# Surface energy, density of states near the Fermi level and mean nearest-neighbour distance of films with (001) faces

VASP 6.6.1 was used with PBE to calculate surface energy, density of states near the Fermi level and mean nearest-neighbour distance. The calculations cover 14 films with (001) faces. The table below gives the results.

```
crystal       crystal structure    film  surface energy (J/m²)  DOS within 0.2 eV of the Fermi level (states/eV per atom)  mean nearest-neighbour distance (Å)
Ni(001)                     fcc  14.1 Å                  2.214                                                        1.7                               2.4642
AlAs(001)             rock salt  10.6 Å                  0.318                                                        0.4                               2.5639
CaAg(001)                  Cmcm   7.0 Å                  0.642                                                        0.6                               3.0143
In(001)                     fcc   9.6 Å                  0.327                                                        0.5                               3.3778
LiNiO2(001)            I4_1/amd   4.2 Å                  1.143                                                        0.6                               1.9522
Ag(001)                     fcc  12.4 Å                  0.795                                                        0.3                               2.9123
AgAs2(001)                 Pnnm   6.8 Å                  0.572                                                        0.3                               2.5279
Pd(001)                     fcc   5.9 Å                  1.548                                                        2.3                               2.7636
MnGe(001)                 P2_13   4.8 Å                  1.171                                                        0.7                               2.4669
Te(001)                   Pm-3m  12.8 Å                  0.137                                                        0.6                               3.1148
Ti3Te4(001)                C2/m   6.2 Å                  0.625                                                        0.9                               2.6427
Mg2Cd(001)                 Cmcm  12.6 Å                  0.543                                                        0.4                               3.0783
W2MoSi6(001)               Immm   4.8 Å                  2.639                                                        0.9                               2.5568
NaHg(001)                  Cmcm  10.7 Å                  0.232                                                        0.4                               3.1926
```

Of all crystals in the table, W2MoSi6(001) has the highest surface energy, with 2.639 J/m². Te(001) has the lowest, with 0.137 J/m². The mean nearest-neighbour distance and the surface energy mostly move in opposite directions. Where the mean nearest-neighbour distance is larger, the surface energy is usually lower.

The tendency does not hold for every pair. For CaAg(001), the mean nearest-neighbour distance is larger than for AlAs(001) (3.0143 Å and 2.5639 Å), but the surface energy is higher (0.642 J/m² and 0.318 J/m²). Compare AgAs2(001) with W2MoSi6(001). Their mean nearest-neighbour distance values, 2.5279 Å and 2.5568 Å, are nearly the same. Their surface energy values, 0.572 J/m² and 2.639 J/m², are clearly different.